Results for point defects in crystals that contain oxygen: distance to the site's neighbours and maximum gap near the Fermi level

Calculations with PBE+D3(BJ) in VASP 6.6.1 were carried out for 10 point defects in crystals that contain oxygen. The table gives the resulting distance to the site's neighbours and maximum gap near the Fermi level.

```
crystal	crystal structure	defect	mean distance to neighbours (Å)	max. gap near the Fermi level (eV)
CdH2O2	P-3m1	Tl-doped, cell of 45 atoms	2.443	0.903
AgIO4	I-42m	S-doped, cell of 24 atoms	1.500	2.019
CrO3	Ama2	16.7% N	1.620	0.833
CdMoTeO6	P-42_1m	Al-doped, cell of 36 atoms	1.840	2.886
H2O	I4_1/amd	6.25% N	1.041	4.745
LiHO	P4/nmm	Mn-doped, −1% biaxial strain in the (001) plane, cell of 24 atoms	2.062	1.936
WMoO4	P-6m2	25% Cl	2.518	0.257
SnPbO2	P4/nmm	25% N, +1.6% biaxial strain in the (001) plane	2.301	0.228
AlInO3	R3m	16.7% N	1.954	0.948
VAsO5	Pmn2_1	P-doped, cell of 28 atoms	1.687	1.467
```

Of the crystals in the table, H2O with 6.25% N has the largest maximum gap near the Fermi level at 4.745 eV, and SnPbO2 with 25% N the smallest at 0.228 eV. A larger maximum gap near the Fermi level mostly goes together with a smaller distance to the site's neighbours in this table. The tendency does not hold for Mn-doped LiHO and CrO3 with 16.7% N: with 1.936 eV the maximum gap near the Fermi level of Mn-doped LiHO is larger than the 0.833 eV of CrO3 with 16.7% N, while the distance to the site's neighbours of Mn-doped LiHO, 2.062 Å, is larger than that of CrO3 with 16.7% N, 1.620 Å. The mean maximum gap near the Fermi level is 2.528 eV for the 3 crystals that contain hydrogen and 1.234 eV for all other crystals in the table.